# Table of longitudinal speed of sound, Poisson's ratio and Debye temperature for crystals that contain cobalt

The following 14 crystals that contain cobalt were calculated with PET-OMat-S in UPET 0.3.1, and the table gives their longitudinal speed of sound, Poisson's ratio and Debye temperature.

| crystal | structure | longitudinal speed of sound (km/s) | Poisson's ratio | elastic Debye temperature (K) |
|---|---|---|---|---|
| FeCo2Pt3 | C2/m | 4.19 | 0.23 | 342.85 |
| Al4Co4NiRu | P4/mmm | 6.57 | 0.27 | 532.46 |
| TiV3Co4Si4 | Pm | 7.32 | 0.28 | 583.93 |
| CoNiPt | I4mm | 4.83 | 0.28 | 379.06 |
| ScTaFeCo | P4mm | 4.99 | 0.29 | 366.55 |
| Co2Ni9Pt | P-3m1 | 5.58 | 0.30 | 443.16 |
| Co2Ni3Cu3 | P-4m2 | 5.53 | 0.32 | 424.65 |
| VCo3NiMo | C2 | 5.99 | 0.32 | 449.74 |
| AlCo2Ni | C2/m | 5.84 | 0.33 | 436.42 |
| MnCo2Pd | P4mm | 5.04 | 0.33 | 358.94 |
| Ta8Co3Ni | P422 | 4.49 | 0.35 | 286.50 |
| Hf3Zn2Ga3Co | P-6 | 3.93 | 0.36 | 239.01 |
| AlCoCu2 | Immm | 5.19 | 0.38 | 331.19 |
| CdCo3O4 | P3m1 | 5.14 | 0.40 | 292.81 |

- The Debye temperature ranges from 239.01 K for Hf3Zn2Ga3Co to 583.93 K for TiV3Co4Si4.
- In general, the Debye temperature is higher where the longitudinal speed of sound is higher. The relation is a tendency, not a rule.
- A counterexample is AlCoCu2 against CoNiPt: its longitudinal speed of sound is higher (5.19 km/s against 4.83 km/s), but its Debye temperature of 331.19 K is lower than the 379.06 K of CoNiPt.